The following table gives the calculated formation energy and minimum direct gap of 10 crystals that contain sulfur. The calculations were carried out with PBE in VASP 6.6.1.

```
crystal            formation energy (eV/atom)  minimum direct gap (eV)
CsLiH4SO5 (Cm)                        -1.4207                    4.968
KLaTeS (R3m)                          -1.6844                    2.217
Mg5Te2S3 (I-4m2)                      -1.1630                    2.011
Mg7HgSe2S6 (Cm)                       -1.2189                    1.858
CdZnS2 (P6_3mc)                       -0.6878                    1.292
ZnSnSeS (P3m1)                        -0.4451                    1.251
LaTa2AlS8 (C2)                        -1.0612                    1.013
Zr2HfGeS8 (P-42m)                     -1.0894                    0.771
KZrAuS3 (Cmcm)                        -1.1073                    0.679
Ag2GeS3 (Cc)                          -0.2215                    0.339
```

The minimum direct gap tends to be smaller where the formation energy is higher. Comparison of CdZnS2 with KZrAuS3 shows a departure from this pattern. The formation energy of CdZnS2 is higher (-0.6878 eV/atom compared with -1.1073 eV/atom), whereas its minimum direct gap is larger (1.292 eV compared with 0.679 eV). The formation energy ranges from -1.6844 eV/atom for KLaTeS to -0.2215 eV/atom for Ag2GeS3.